# Crystals of four elements: calculated density and effective electron mass

In the table below are the density and effective electron mass of 10 crystals of four elements. These values were not taken from elsewhere but calculated by us with PBEsol+U in VASP 6.6.1.

| crystal | structure | density (g/cm³) | electron mass (mₑ) |
|---|---|---|---|
| ZrHfGe2O8 | P422 | 7.33 | 1.071 |
| BaSrTi2O6 | P4/mmm | 5.51 | 0.636 |
| ZrHfSi2O8 | Immm | 6.16 | 0.552 |
| MgZnIr4O8 | F-43m | 10.28 | 0.481 |
| Cs2MgZnF6 | Fm-3m | 5.38 | 0.460 |
| Zn2GaPN4 | I-4 | 5.88 | 0.334 |
| Ba2TiSnO6 | P4/mmm | 6.58 | 0.308 |
| Mg2AlCuTe4 | I-42m | 4.48 | 0.148 |
| GaCuSeS | Cc | 5.11 | 0.106 |
| Mg2ZnHgTe4 | I-42m | 5.33 | 0.104 |

In most cases, the crystals whose effective electron mass is larger are also those whose density is higher. Against this trend, BaSrTi2O6 combines a larger effective electron mass than Ba2TiSnO6 (0.636 mₑ versus 0.308 mₑ) with a density that is lower (5.51 g/cm³ versus 6.58 g/cm³).

If we group together the 5 crystals that contain oxygen, their mean density comes to 7.17 g/cm³, while the other crystals average 5.24 g/cm³. The density ranges from 4.48 g/cm³ for Mg2AlCuTe4 up to 10.28 g/cm³ for MgZnIr4O8.